Table of maximum atomic spin moment and maximum gap near the Fermi level for point defects in crystals that contain hafnium

Listed are 10 point defects in crystals that contain hafnium with their maximum atomic spin moment and maximum gap near the Fermi level, as calculated by HSE06 in VASP. Prior to these calculations, the structures had been relaxed with PBE+D3(BJ).

\begin{tabular}{lrrrr}
\hline
crystal & crystal structure & defect & max. spin moment of an atom (μB) & max. gap near the Fermi level (eV) \\
\hline
HfGeTe4 & Cmc2\_1 & Ge interstitial, cell of 37 atoms & 0.160 & 0.284 \\
Hf2BrN2Cl & R3m & Hf vacancy (site 2 of 2), cell of 23 atoms & 0.545 & 1.094 \\
HfAsI & P3m1 & I vacancy, −1\% biaxial strain in the (0001) plane, cell of 26 atoms & 0.108 & 0.712 \\
HfSe2 & CdI2 type & Se vacancy, +0.8\% biaxial strain in the (0001) plane, cell of 26 atoms & 0.216 & 0.949 \\
HfS3 & P2\_1/m & Ta-doped, +1.5\% biaxial strain in the (001) plane, cell of 32 atoms & 0.560 & 1.147 \\
HfBrN & Pmmn & Br vacancy, cell of 23 atoms & 0.166 & 2.026 \\
HfSnS4 & P-3m1 & 11.1\% Sb & 0.152 & 0.683 \\
HfS2 & CdI2 type & Sb-doped, +3\% biaxial strain in the (0001) plane, cell of 27 atoms & 0.046 & 1.432 \\
ZrHf2SeS5 & P3m1 & Se vacancy, cell of 35 atoms & 0.054 & 1.240 \\
ZrHfSnSe6 & P3m1 & As-doped, cell of 36 atoms & 0.244 & 0.270 \\
\hline
\end{tabular}

For the crystals listed, the maximum atomic spin moment shows no clear dependence on the maximum gap near the Fermi level.